Results for films with (11-20) faces that contain silicon: surface energy, mean nearest-neighbour distance, density of states near the Fermi level and work function

For 14 films with (11-20) faces that contain silicon, the following table gives the surface energy, mean nearest-neighbour distance, density of states near the Fermi level and work function as calculated with PBE in VASP.

| crystal | crystal structure | film | surface energy (J/m²) | mean nearest-neighbour distance (Å) | DOS within 0.2 eV of the Fermi level (states/eV per atom) | work function (eV) |
|---|---|---|---|---|---|---|
| WSiN2(11-20) | P3m1 | 5.8 Å | 1.924 | 1.837 | 0.221 | 4.7 |
| TiTaSi2(11-20) | R-3m | 5.4 Å | 1.880 | 2.503 | 0.932 | 4.4 |
| MoSiC2(11-20) | R3m | 4.7 Å | 1.799 | 1.881 | 0.394 | 4.6 |
| TaAlSiC(11-20) | R3m | 7.6 Å | 1.785 | 2.141 | 0.214 | 4.1 |
| Co2NiSiGe(11-20) | P-6m2 | 5.7 Å | 1.694 | 2.338 | 1.217 | 4.9 |
| HfSi(11-20) | NiAs type | 13.1 Å | 1.661 | 2.669 | 0.392 | 4.3 |
| Co2NiSi6(11-20) | P-3m1 | 5.7 Å | 1.614 | 2.303 | 0.537 | 4.8 |
| CoNi2Si6(11-20) | P-3m1 | 5.7 Å | 1.479 | 2.319 | 0.539 | 4.9 |
| TiNiSi4(11-20) | R-3m | 5.5 Å | 1.465 | 2.349 | 0.595 | 4.7 |
| CoNiSi4(11-20) | R-3m | 3.8 Å | 1.448 | 2.299 | 0.506 | 4.6 |
| CoIrSi4(11-20) | R-3m | 3.9 Å | 1.397 | 2.293 | 0.473 | 4.8 |
| IrRuSi4(11-20) | R-3m | 8.0 Å | 1.229 | 2.419 | 0.604 | 4.8 |
| CoAuSi4(11-20) | R-3m | 5.9 Å | 1.052 | 2.312 | 0.454 | 4.8 |
| Si3C(11-20) | R3m | 5.1 Å | 1.019 | 1.986 | 0.384 | 5.0 |

In most cases, a crystal with a larger mean nearest-neighbour distance also has a higher density of states near the Fermi level. An exception is HfSi(11-20): its mean nearest-neighbour distance of 2.669 Å is larger than that of Co2NiSi6(11-20) (2.303 Å), while its density of states near the Fermi level of 0.392 states/eV per atom is lower than that of Co2NiSi6(11-20) (0.537 states/eV per atom).

A close match in mean nearest-neighbour distance, 2.338 Å for Co2NiSiGe(11-20) and 2.312 Å for CoAuSi4(11-20), comes here with a clear gap in density of states near the Fermi level, 1.217 states/eV per atom against 0.454 states/eV per atom. The density of states near the Fermi level is highest for Co2NiSiGe(11-20), at 1.217 states/eV per atom, and lowest for TaAlSiC(11-20), at 0.214 states/eV per atom.